Using SevenNet 0.13.0 and SevenNet-l3i5, I worked out the mean nearest-neighbour distance and density of 13 crystals that contain manganese. The results are gathered in the table.

| crystal | mean nearest-neighbour distance (Å) | density (g/cm³) |
|---|---|---|
| Mn4FeNiB4 (C2/m) | 1.99 | 6.979 |
| YMnO3 (P6_3/mmc) | 2.02 | 4.885 |
| MnRh2O4 (spinel) | 2.08 | 6.421 |
| Ba2MnSnO6 (P-3m1) | 2.15 | 5.604 |
| MnBeSeS (Pmm2) | 2.27 | 3.630 |
| MnZnAs (P4/nmm) | 2.42 | 6.696 |
| MnFe2CoGe2 (P3m1) | 2.43 | 8.654 |
| MnCoNi2 (F-43m) | 2.43 | 8.723 |
| MnNi (P4/mmm) | 2.53 | 7.599 |
| NbMnAlCo (F-43m) | 2.59 | 7.275 |
| MnIr (P4/mmm) | 2.63 | 15.810 |
| Mn2ZnPt (P4/mmm) | 2.67 | 10.651 |
| MnCdFePb (P4mm) | 2.84 | 9.774 |

Crystals with a larger mean nearest-neighbour distance mostly turn out to have a higher density as well. The tendency does not hold for MnBeSeS compared with Mn4FeNiB4. Although the mean nearest-neighbour distance of MnBeSeS is larger (2.27 Å against 1.99 Å), its density, 3.630 g/cm³, is lower than the 6.979 g/cm³ of Mn4FeNiB4. Averaging the density gives 5.637 g/cm³ for the 3 crystals that contain oxygen and 8.579 g/cm³ for all the others. Of all the crystals in the table, MnIr has the highest density, 15.810 g/cm³. The lowest density, 3.630 g/cm³, belongs to MnBeSeS.